The volume per atom and density of crystals of three elements

This table holds calculated values, not measured ones: the volume per atom and density of 13 crystals of three elements, obtained with PBE in the unnamed plane-wave code. The mean atomic mass is given by the formula and does not depend on the calculations.

| crystal | volume per atom (Å³) | mean atomic mass (u) | density (g/cm³) |
|---|---|---|---|
| GeSb2Te4 (P6mm) | 34.40 | 118.1 | 5.70 |
| Pb4Te3Se (P4/mmm) | 34.18 | 161.3 | 7.84 |
| PtSiPb3 (cubic perovskite) | 31.29 | 169.0 | 8.97 |
| Sn2As2Te (P6/mmm) | 29.24 | 103.0 | 5.85 |
| KNbC (P4/mmm) | 26.00 | 48.0 | 3.07 |
| GaInN (P6mm) | 25.01 | 66.2 | 4.39 |
| In3Mo3Te (P6_3/m) | 23.45 | 108.6 | 7.69 |
| LaZn2Re2 (I4/mmm) | 18.54 | 128.4 | 11.51 |
| Mg3ZnS4 (P4/mmm) | 17.58 | 33.3 | 3.15 |
| Ta2NbO2 (P6/mmm) | 14.53 | 97.4 | 11.13 |
| NaAl5O2 (P-3m1) | 13.33 | 23.7 | 2.96 |
| Al4B3P (Pm-3m) | 12.99 | 21.4 | 2.74 |
| BaBe5H10 (Pm) | 9.14 | 12.0 | 2.19 |

On the whole, the volume per atom is larger where the mean atomic mass is higher, though not in every case. The tendency does not hold for LaZn2Re2 and Sn2As2Te. The mean atomic mass of LaZn2Re2 is 128.4 u and that of Sn2As2Te is 103.0 u, but the volume per atom of LaZn2Re2, 18.54 Å³, is smaller than the 29.24 Å³ of Sn2As2Te. The largest volume per atom in the table belongs to GeSb2Te4, at 34.40 Å³, and the smallest to BaBe5H10, at 9.14 Å³. The 4 crystals that contain tellurium have a mean volume per atom of 30.32 Å³, the others one of 18.71 Å³. With PBE, I expect the volumes to come out slightly too large and the densities correspondingly slightly too low.